Calculated lattice parameter a and bulk modulus for crystals with the rock-salt structure

For 11 crystals with the rock-salt structure, the lattice parameter a and bulk modulus were computed at the PET-OMat-S level with UPET 0.3.1. The table gives the results.

| crystal | a (Å) | bulk modulus (GPa) |
|---|---|---|
| CdTe | 6.1353 | 41.85 |
| YTe | 6.1668 | 60.06 |
| InAs | 5.7495 | 64.16 |
| BeSe | 4.9218 | 67.39 |
| InP | 5.5371 | 69.82 |
| CeS | 5.6945 | 73.28 |
| TiAs | 5.1935 | 115.54 |
| SmO | 4.9585 | 145.60 |
| InN | 4.7140 | 150.30 |
| TiC | 4.3374 | 241.03 |
| CrC | 4.0694 | 285.53 |

The bulk modulus and the lattice parameter a tend to move in opposite directions. Where the bulk modulus is higher, the lattice parameter a is mostly smaller. An exception appears between CeS (bulk modulus 73.28 GPa, lattice parameter a 5.6945 Å) and BeSe (bulk modulus 67.39 GPa, lattice parameter a 4.9218 Å). The bulk modulus is higher for CeS, but its lattice parameter a is larger. The bulk modulus is highest for CrC at 285.53 GPa and lowest for CdTe at 41.85 GPa.